This table gives formation energy and lattice parameter c for 8 crystals of space group Cc. Calculations done in the unnamed plane-wave code at the r2SCAN+D3(BJ) level.

```
crystal	formation energy (eV/atom)	c (Å)
AgHgAsTe3	-0.063	8.391
ZnSnAsP	-0.255	7.022
AgHgAsS3	-0.257	7.748
GaIn2AsP2	-0.396	7.058
InCuSeS	-0.611	6.924
AgHgAsO3	-0.701	6.480
GaCdCuS3	-0.766	6.709
AlGaInN3	-0.831	5.252
```

Formation energy runs from −0.831 eV/atom for AlGaInN3 up to −0.063 eV/atom for AgHgAsTe3. Sorting by lattice parameter c roughly sorts by formation energy too. A larger lattice parameter c mostly goes with a higher formation energy.

One case that does not fit: AgHgAsS3 against ZnSnAsP. The lattice parameter c of AgHgAsS3 is larger (7.748 Å against 7.022 Å). Its formation energy is lower (−0.257 eV/atom against −0.255 eV/atom). Similar lattice parameter c, different formation energy: ZnSnAsP (7.022 Å, −0.255 eV/atom) and InCuSeS (6.924 Å, −0.611 eV/atom).